We run PET-OMAD-S calculations in UPET on 16 crystals of space group Cmmm and collect their transverse speed of sound, bulk modulus and density in the table below.

```
crystal    transverse speed of sound (km/s)  bulk modulus (GPa)  density (g/cm³)
LaSc3N4                               4.349               168.0             5.31
ZrHfTi2N4                             4.273               264.7             8.29
TiNb7N8                               4.071               306.7             8.11
TaNbAl6                               3.859               121.0             5.79
ZrHf2TiN4                             3.720               246.1            10.44
NbWO4                                 3.711               263.1             8.33
ScWO4                                 3.667               208.3             7.05
Li7Ge2                                3.170                31.5             2.42
Al3Cu                                 3.103                90.8             4.09
NbAl                                  3.087               143.7             6.06
HfNb2Si3                              2.654               155.4             7.74
Mg2SnPbS4                             2.416                63.5             4.85
CaCu2Pt3                              2.188               145.3            12.74
Cd2SnPbS4                             2.007                63.5             6.37
Pt4SiGe                               1.819               204.4            15.41
Na3BiSe4                              1.718                29.4             4.91
```

If we compare any two crystals, the one with the higher density most often has the higher bulk modulus as well. One exception shows up with Pt4SiGe and TiNb7N8: Pt4SiGe has the higher density (15.41 g/cm³ against 8.11 g/cm³), and still its bulk modulus is lower, 204.4 GPa against 306.7 GPa. Of all these crystals, Na3BiSe4 shows the lowest bulk modulus at 29.4 GPa, while TiNb7N8 reaches 306.7 GPa, the highest bulk modulus here.